Calculated substitution energy and distance to the site's neighbours for point defects in crystals that contain indium

For each of 20 point defects in crystals that contain indium, the table gives the substitution energy and distance to the site's neighbours as calculated with PET-MAD-S 1.6 in UPET.

| crystal | crystal structure | defect | substitution energy (eV) | mean distance to neighbours (Å) |
|---|---|---|---|---|
| GaInCu2O4 | P-3m1 | Si-doped, cell of 32 atoms | −0.11 | 1.86 |
| InBiO3 | R3c | Ga-doped, cell of 40 atoms | −0.34 | 2.05 |
| GaIn3N4 | P-43m | Hf-doped, cell of 32 atoms | −3.80 | 2.08 |
| Y2ScInN4 | I-4m2 | Si-doped, cell of 32 atoms | −0.34 | 2.22 |
| ScInN2 | R-3m | Hf-doped, cell of 28 atoms | −0.13 | 2.22 |
| In3SbAs2 | Cm | Si-doped, cell of 24 atoms | 0.98 | 2.49 |
| Ga6In2Sb3As5 | P3m1 | Ge-doped, cell of 48 atoms | 0.34 | 2.53 |
| Ga4In2Sb3P3 | Pmm2 | Si-doped, cell of 24 atoms | 0.87 | 2.57 |
| InAgS2 | Fdd2 | Hg-doped, −1% biaxial strain in the (110) plane, cell of 32 atoms | 0.61 | 2.58 |
| InPd5As | P4/mmm | Sb-doped, cell of 28 atoms | 0.29 | 2.60 |
| In2Hg5Te8 | I-4m2 | Ag-doped, cell of 30 atoms | 0.49 | 2.76 |
| InPd3 | I4/mmm | Mg-doped, cell of 32 atoms | 0.20 | 2.82 |
| GaIn2Sb3 | Imm2 | Te-doped, cell of 30 atoms | −0.23 | 2.88 |
| InAg3 | Cu3Au type | Ge-doped, cell of 32 atoms | 0.76 | 2.94 |
| In3Pd2 | P-3m1 | Zn-doped, cell of 30 atoms | 0.32 | 2.95 |
| InPd | R-3m | Sn-doped, cell of 32 atoms | 0.21 | 2.98 |
| GaIn | CsCl type | Al-doped, cell of 32 atoms | 0.26 | 3.06 |
| Li5In4 | P-3m1 | Cd-doped, cell of 36 atoms | 0.15 | 3.10 |
| ScInCu | P6_3/mmc | Y-doped, cell of 36 atoms | −0.07 | 3.16 |
| GaInSb2 | Cm | Pb-doped, cell of 32 atoms | −0.10 | 3.19 |

There is no clear trend linking the substitution energy to the distance to the site's neighbours in these results.

The defects are neutral, and their energies are for atoms exchanged with the pure elements.